**Calculated band gap, Fermi velocity, mean nearest-neighbour distance and density for crystals of two elements**

9 crystals of two elements were calculated with r2SCAN+D3(BJ) in VASP. The table gives their band gap, Fermi velocity, mean nearest-neighbour distance and density.

```
crystal    structure  band gap (eV)  mean Fermi velocity (×10⁵ m/s)  mean nearest-neighbour distance (Å)  density (g/cm³)
YCl      zinc blende           0.00                             2.0                               2.6756             3.50
Ba2C            R-3m           0.00                             1.6                               2.8192             4.44
LaIn3     Cu3Au type           0.00                             6.1                               3.3488             7.56
MoN        rock salt           0.00                             6.2                               2.1573             9.09
Ba2N            R-3m           0.00                             3.1                               2.7412             4.61
PtTe            R-3m           0.00                             8.4                               2.5967            11.76
GaSb           I-4m2           0.00                            13.1                               2.8245             6.94
BaSb2         P6/mmm           0.00                             4.8                               3.2474             5.85
AuCl          I4/mmm           0.00                             6.0                               2.6374             9.12
```

The density and the Fermi velocity tend to increase together across the table. The trend breaks for AuCl and GaSb. Although the density of AuCl is higher, at 9.12 g/cm³ against 6.94 g/cm³, its Fermi velocity of 6.0 ×10⁵ m/s is lower than the 13.1 ×10⁵ m/s of GaSb. Mean density: 4.97 g/cm³ for the 3 entries that contain barium, 8.00 g/cm³ for the rest.